Calculated values of band gap and volume per atom are reported here for 10 crystals that contain caesium. They were obtained with GPAW 26.7.0 at the PBE level. The mean atomic mass is fixed by the chemical formula and is therefore not a result of the calculations.

```
crystal        structure  band gap (eV)  mean atomic mass (u)  volume per atom (Å³)
CsCr2O6            Fd-3m          0.000                  37.0                 13.30
CsLuS2              R-3m          2.111                  93.0                 28.26
Cs2Pd3Se4           Fmmm          1.035                 100.1                 31.11
Cs2ZnCdBr3Cl3       P3m1          3.312                  79.0                 33.77
CsSnPbBr5           Fmmm          2.537                 107.3                 37.20
CsNaHI              P4mm          3.071                  71.0                 38.07
CsGaTeSe            Pmm2          0.000                 102.3                 39.65
Cs3Sb2Br9          P-3m1          1.998                  97.2                 40.78
CsReSe4         I4_1/amd          0.577                 105.8                 40.86
Cs4Br3Cl            Cmmm          4.336                 100.9                 41.08
```

The 3 crystals that contain selenium have a mean band gap of 0.537 eV, compared with 2.481 eV for the remainder. The band gap and the volume per atom do not appear to be correlated in any obvious way for these crystals.

Volumes obtained with PBE tend to be somewhat larger than measured values, so the corresponding densities are slightly underestimated.